Below are 15 crystals that contain strontium with their band gap and density. The values come from calculations with PBE, run in GPAW 26.7.0.

| crystal | band gap (eV) | density (g/cm³) |
|---|---|---|
| SrBr2 (Pnma) | 4.425 | 3.8 |
| Sr2HfTiO6 (Amm2) | 2.828 | 6.1 |
| Sr2HfTiO6 (Pmm2) | 2.482 | 6.1 |
| BaSr2HfTi2O9 (P-3m1) | 2.186 | 6.1 |
| SrTiO3 (R3m) | 2.125 | 4.9 |
| SrSi2 (P6/mmm) | 0.000 | 3.4 |
| SrPd2AsP (P4mm) | 0.000 | 6.9 |
| Sr2FeO3F (P4/nmm) | 0.000 | 4.9 |
| SrCeNiO4 (I4mm) | 0.000 | 6.3 |
| SrAl3Ga (F222) | 0.000 | 3.5 |
| BaSrAl8 (Cmmm) | 0.000 | 3.2 |
| Ba3SrBiSb (Imm2) | 0.000 | 5.2 |
| Sr2TiOsS6 (I4/m) | 0.000 | 4.8 |
| Ba3Sr3Sn2S2 (P-4m2) | 0.000 | 4.0 |
| SrCaTiNbO6 (F-43m) | 0.000 | 4.8 |

In this table, the density does not clearly track the band gap. Averaged over the 3 crystals that contain hafnium, the density is 6.1 g/cm³. For the others it is 4.6 g/cm³. Measured band gaps are usually larger than those calculated with PBE. Volumes from PBE tend to be slightly larger than measured ones. So the densities are slightly too low.